Crystals with the wurtzite structure: computed shear modulus, maximum zone-centre phonon frequency without LO shift and lattice parameter c

The shear modulus, maximum zone-centre phonon frequency without LO shift and lattice parameter c given below were computed for 9 crystals with the wurtzite structure at the PET-MAD-S 1.6+D3(BJ) level, with UPET used for all runs.

| crystal | shear modulus (GPa) | max. phonon at Γ, no LO shift (cm⁻¹) | c (Å) |
|---|---|---|---|
| HgTe | 13.1 | 143.5 | 7.60 |
| InSb | 20.4 | 179.4 | 7.57 |
| MgTe | 12.4 | 284.7 | 7.42 |
| AlSb | 26.9 | 332.3 | 7.13 |
| InAs | 26.2 | 213.8 | 7.05 |
| ZnTe | 24.2 | 185.6 | 7.05 |
| InP | 29.6 | 328.8 | 6.82 |
| InN | 54.2 | 579.5 | 5.68 |
| ZnO | 40.0 | 552.1 | 5.20 |

The lowest maximum zone-centre phonon frequency without LO shift is obtained for HgTe (143.5 cm⁻¹) and the highest maximum zone-centre phonon frequency without LO shift for InN (579.5 cm⁻¹). On the whole, shear modulus increases along with maximum zone-centre phonon frequency without LO shift: where the maximum zone-centre phonon frequency without LO shift is higher, the shear modulus is usually higher too.

A counterexample is given by MgTe and InSb. Although MgTe has the higher maximum zone-centre phonon frequency without LO shift (284.7 cm⁻¹ against 179.4 cm⁻¹), a lower shear modulus is obtained for it (12.4 GPa against 20.4 GPa). A steady decrease in maximum zone-centre phonon frequency without LO shift is seen when one element is replaced by the next one down its group: InN 579.5 cm⁻¹, InP 328.8 cm⁻¹, InAs 213.8 cm⁻¹, InSb 179.4 cm⁻¹. A mean maximum zone-centre phonon frequency without LO shift of 204.6 cm⁻¹ is obtained for the 3 crystals that contain tellurium, compared with 364.3 cm⁻¹ for the others.